# Computed volume per atom, band gap and density of crystals of four elements

For 9 crystals of four elements, the table gives the volume per atom, band gap and density as calculated with MS2. The calculations were run in VASP.

| crystal | structure | volume per atom (Å³) | band gap (eV) | density (g/cm³) |
|---|---|---|---|---|
| AlGa5P2N4 | Cm | 13.67 | 0.146 | 5.00 |
| TiSiN2O | Cc | 14.09 | 2.750 | 2.83 |
| ScAlSi2O7 | C2 | 10.46 | 5.095 | 3.46 |
| Cd5HgTe3S3 | P3m1 | 29.87 | 0.000 | 5.75 |
| TiNbGeC | R3m | 13.83 | 0.000 | 6.77 |
| Cd4TeSeS2 | Cm | 28.34 | 0.785 | 5.28 |
| KLiNb2O6 | R3 | 12.69 | 3.024 | 4.29 |
| Mg3SnTe2Se2 | Pmmm | 24.87 | 0.000 | 5.05 |
| BaSrSeO | P4/mmm | 27.21 | 1.960 | 4.88 |

Of all the crystals here, TiNbGeC has the highest density (6.77 g/cm³), while TiSiN2O has the lowest (2.83 g/cm³). On the whole, the band gap tends to be smaller where the density is higher. Compare ScAlSi2O7 and TiSiN2O: the density is higher for ScAlSi2O7 (3.46 g/cm³, against 2.83 g/cm³), but the band gap is larger (5.095 eV, against 2.750 eV). Taking the 4 crystals that contain oxygen on their own, their density averages 3.87 g/cm³, against 5.57 g/cm³ for the rest.